**Work function and density of states near the Fermi level: results for films that contain tungsten**

The table below lists work function and density of states near the Fermi level for 20 films that contain tungsten, calculated with PBE in CP2K 2026.2. Crystal structures were relaxed beforehand with PBEsol.

```
crystal         crystal structure                     film  work function (eV)  DOS within 0.2 eV of the Fermi level (states/eV per atom)
RuWO4(010)                   Cmmm                   13.7 Å                 5.4                                                        0.4
TiW3(010)                    Cmmm                    6.7 Å                 4.8                                                        1.1
WP(11-20)                 WC type                   11.3 Å                 4.8                                                        0.6
TaWMo(010)                   Fmm2                   11.3 Å                 4.7                                                        0.7
Ru2W2SeO7(010)                  –  14 Å, Se at the surface                 4.6                                                        0.4
Nb2WMo3(010)                 Cmm2                    9.0 Å                 4.5                                                        0.8
W2Si3Ge(010)                 Cmmm                    4.0 Å                 4.5                                                        1.0
WMoN2(100)                   Imm2                    8.5 Å                 4.5                                                        0.6
Ga5W2(100)                 P4/mbm                    9.1 Å                 4.4                                                        0.5
TaNbW2Si8(010)               Cmm2                    8.0 Å                 4.4                                                        0.5
W3Si5Ge(100)                 Fmm2                    6.8 Å                 4.4                                                        0.7
WSiGe(110)                   I4mm                    6.9 Å                 4.3                                                        0.7
VWCN(11-20)                   R3m                    7.5 Å                 4.2                                                        0.6
Ta2Nb3WC6(100)               C2/m                   14.1 Å                 4.1                                                        0.4
Ta2WSi6(001)                 C222                   19.6 Å                 4.1                                                        0.5
WMoC(11-20)                  P3m1                    7.6 Å                 4.1                                                        0.7
In2WMoAs2(100)               C2/m                    9.3 Å                 4.0                                                        0.7
WMo2(001)                  I4/mmm                    9.4 Å                 3.8                                                        0.9
NbW2CN2(100)                   C2                   12.1 Å                 3.6                                                        0.3
TiWC(11-20)                  P3m1                    4.5 Å                 3.6                                                        0.8
```

Knowing density of states near the Fermi level gives no clear indication of work function for these crystals. The 5 entries that contain carbon have an average work function of 3.9 eV, compared with 4.5 eV for all other entries.